# Data on crystals that contain tungsten: density, density of states near the Fermi level and mean nearest-neighbour distance

This table collects calculated density, density of states near the Fermi level and mean nearest-neighbour distance for 18 crystals that contain tungsten, obtained with PBEsol as implemented in GPAW. No calculation is needed for the mean atomic mass, which is determined by the formula.

```
crystal           density (g/cm³)  DOS within 0.2 eV of the Fermi level (states/eV per atom)  mean atomic mass (u)  mean nearest-neighbour distance (Å)
HfW (P4/mmm)                 16.5                                                      1.002                181.17                                2.792
HfTiWC (P-6m2)               11.8                                                      0.973                105.55                                2.363
TaCo6W (P-6m2)               13.1                                                      0.954                 89.80                                2.461
PtW2Ge5 (P4/mmm)             12.2                                                      0.776                115.74                                2.739
Co5IrW2 (Amm2)               15.0                                                      0.755                106.82                                2.499
AgW3 (Cmmm)                  17.2                                                      0.606                164.85                                2.710
WMo (P4/nmm)                 15.0                                                      0.517                139.90                                2.718
W2Mo (I4/mmm)                16.5                                                      0.513                154.54                                2.724
NbReW2 (P4mm)                17.0                                                      0.500                161.70                                2.728
TaW3Mo2 (Amm2)               16.1                                                      0.440                154.06                                2.719
TaW2Mo (Pmmm)                16.7                                                      0.408                161.15                                2.743
ZrW3Si5 (Cm)                  9.8                                                      0.395                 87.02                                2.563
TaW7 (C2/m)                  19.2                                                      0.389                183.48                                2.722
FeNiW4B4 (C2/m)              14.6                                                      0.387                 89.31                                2.087
Ti2W3N5 (P-6m2)              12.1                                                      0.307                 71.73                                2.142
RuWO5 (Amm2)                  6.8                                                      0.248                 52.13                                1.876
TaWSi2Ge2 (P4mm)             10.7                                                      0.242                 94.37                                2.663
WN (C2/m)                    15.4                                                      0.207                 98.92                                2.066
```

There is a tendency for the mean nearest-neighbour distance to be larger where the mean atomic mass is higher. One case against the tendency: AgW3, with a higher mean atomic mass than PtW2Ge5 (164.85 u against 115.74 u), has a mean nearest-neighbour distance of 2.710 Å, which is smaller than the 2.739 Å of PtW2Ge5. TaW7 and TaW2Mo also depart from the tendency. The mean atomic mass of TaW7 is higher (183.48 u versus 161.15 u), but its mean nearest-neighbour distance of 2.722 Å is smaller than the 2.743 Å of TaW2Mo. The mean nearest-neighbour distance ranges from 1.876 Å for RuWO5 to 2.792 Å for HfW.

Whether every crystal listed here can actually be made is not something these calculations reveal, and some are known only on paper.